## Calculated density and mean nearest-neighbour distance of crystals that contain manganese

This table summarises the density and mean nearest-neighbour distance of 12 crystals that contain manganese. The values are not measured but were calculated with SevenNet-0 in SevenNet. It should be kept in mind that the mean atomic mass is determined by the formula, not by the calculations.

```
crystal             mean atomic mass (u)  density (g/cm³)  mean nearest-neighbour distance (Å)
MnFeSn4 (I422)                        98             8.45                                 2.76
Mn2NiCuSb2 (P-4m2)                    79             7.25                                 2.58
MnNi6Pt (Fm-3m)                       75            10.73                                 2.54
MnNi2Pd (I4/mmm)                      70             9.00                                 2.61
MnNiGe (P6_3/mmc)                     62             8.19                                 2.44
Mn3SnC (Pm-3m)                        59             8.31                                 2.11
MnCo2Ni5 (Cmmm)                       58             8.84                                 2.45
Ti2MnCdO6 (R3)                        36             5.08                                 1.95
MnAs2O6 (P-31m)                       33             5.04                                 1.91
SrMn7O12 (Im-3)                       33             5.15                                 2.01
MnAl4 (Im-3m)                         33             3.06                                 2.43
CaMgMnO4 (I4mm)                       26             3.82                                 1.95
```

At the extremes of the table are MnFeSn4, whose mean nearest-neighbour distance of 2.76 Å is the largest mean nearest-neighbour distance listed, and MnAs2O6, whose mean nearest-neighbour distance of 1.91 Å is the smallest mean nearest-neighbour distance. In general, the mean nearest-neighbour distance increases with the mean atomic mass, although the correspondence is not strict. Ti2MnCdO6 departs from this tendency. Its mean atomic mass is higher than that of MnAl4 (36 u against 33 u), yet its mean nearest-neighbour distance is smaller (1.95 Å against 2.43 Å).